Here we look at 17 crystals of space group R3m that contain sulfur. Their band gaps, given in the table, come from calculations with HSE06@PBE carried out in GPAW. We start from structures that had already been relaxed with r2SCAN. Unlike the other columns, the mean atomic mass needs no calculation of this kind, since it follows from the formula.

<table>
<tr><th>crystal</th><th>mean atomic mass (u)</th><th>band gap (eV)</th></tr>
<tr><td>NaCSN</td><td>20.27</td><td>4.868</td></tr>
<tr><td>MgZnS2</td><td>38.45</td><td>3.569</td></tr>
<tr><td>RbS3Cl</td><td>43.42</td><td>2.793</td></tr>
<tr><td>Mg3Zn4HgS8</td><td>49.47</td><td>2.877</td></tr>
<tr><td>MgCdS2</td><td>50.21</td><td>2.838</td></tr>
<tr><td>Cs2CdSeSO6</td><td>53.20</td><td>4.665</td></tr>
<tr><td>Sn4SeSO6</td><td>56.82</td><td>2.730</td></tr>
<tr><td>BeCd3SeS3</td><td>65.17</td><td>2.406</td></tr>
<tr><td>MgHgS2</td><td>72.25</td><td>1.682</td></tr>
<tr><td>Zn2TeS</td><td>72.60</td><td>1.111</td></tr>
<tr><td>Sn4Se3S5</td><td>72.67</td><td>1.351</td></tr>
<tr><td>ZnHgS2</td><td>82.52</td><td>1.344</td></tr>
<tr><td>ZnPbS2</td><td>84.17</td><td>1.554</td></tr>
<tr><td>CdPbSeS</td><td>107.66</td><td>1.232</td></tr>
<tr><td>Au3AsS3</td><td>108.86</td><td>1.350</td></tr>
<tr><td>Cd5Te4S</td><td>110.45</td><td>0.946</td></tr>
<tr><td>HgPbS2</td><td>117.98</td><td>1.564</td></tr>
</table>

Of all the crystals in the table, NaCSN has the largest band gap, 4.868 eV, and Cd5Te4S the smallest, 0.946 eV. If we order the crystals by band gap, the mean atomic mass mostly decreases along the list, so a larger band gap tends to come with a lower mean atomic mass. One exception is HgPbS2 compared with Zn2TeS. Its band gap of 1.564 eV exceeds the 1.111 eV of Zn2TeS, while its mean atomic mass of 117.98 u is higher than the 72.60 u of Zn2TeS. Along MgZnS2 3.569 eV, MgCdS2 2.838 eV, MgHgS2 1.682 eV, where only one element is exchanged for its heavier neighbour in the same group, the band gap goes down each time.